Below you will find 14 films that contain fluorine. Their band gap, ionisation energy and electron affinity were computed with LDA in GPAW. All structures used here were first relaxed with PBE.

| crystal | crystal structure | film | band gap (eV) | ionisation energy (eV) | electron affinity (eV) |
|---|---|---|---|---|---|
| RbAlF4(100) | P4/mbm | 10.4 Å | 5.6 | 7.546 | 1.9 |
| SrPbF4(11-20) | R-3m | 8.4 Å | 4.7 | 6.715 | 2.0 |
| SnF2(001) | P4_12_12 | 10.6 Å | 3.1 | 5.659 | 2.5 |
| KYF4(11-20) | – | 8 Å, K at the surface | 6.3 | 7.971 | 1.7 |
| PbF2(111) | fluorite | 6.9 Å | 4.3 | 6.652 | 2.4 |
| CsKY2F8(11-20) | – | 8 Å, Cs at the surface | 6.3 | 7.692 | 1.4 |
| SrCa2Br2F4(110) | – | 10 Å, Br at the surface | 3.9 | 7.752 | 3.9 |
| KAlF4(100) | I-4m2 | 18.3 Å | 5.8 | 9.197 | 3.4 |
| YTeF(100) | P4/nmm | 12.2 Å | 0.9 | 4.850 | 3.9 |
| Al4As3F3(010) | Cm | 7.9 Å | 1.8 | 5.747 | 4.0 |
| NaInF4(11-20) | R-3m | 5.8 Å | 4.3 | 9.264 | 5.0 |
| BaClF(100) | P4/nmm | 8.9 Å | 5.1 | 6.602 | 1.5 |
| LiAgF2(100) | Pmn2_1 | 9.4 Å | 1.0 | 6.330 | 5.3 |
| SrCa2F6(110) | – | 10 Å, F at the surface | 6.4 | 8.218 | 1.9 |

Crystals with a larger electron affinity tend to have a smaller band gap, though not in every case. Compare KAlF4(100) with SrPbF4(11-20): KAlF4(100) has a larger electron affinity (3.4 eV versus 2.0 eV), and still its band gap of 5.8 eV is larger than the 4.7 eV of SrPbF4(11-20). Among these crystals, LiAgF2(100) has the largest electron affinity (5.3 eV) and CsKY2F8(11-20) the smallest (1.4 eV).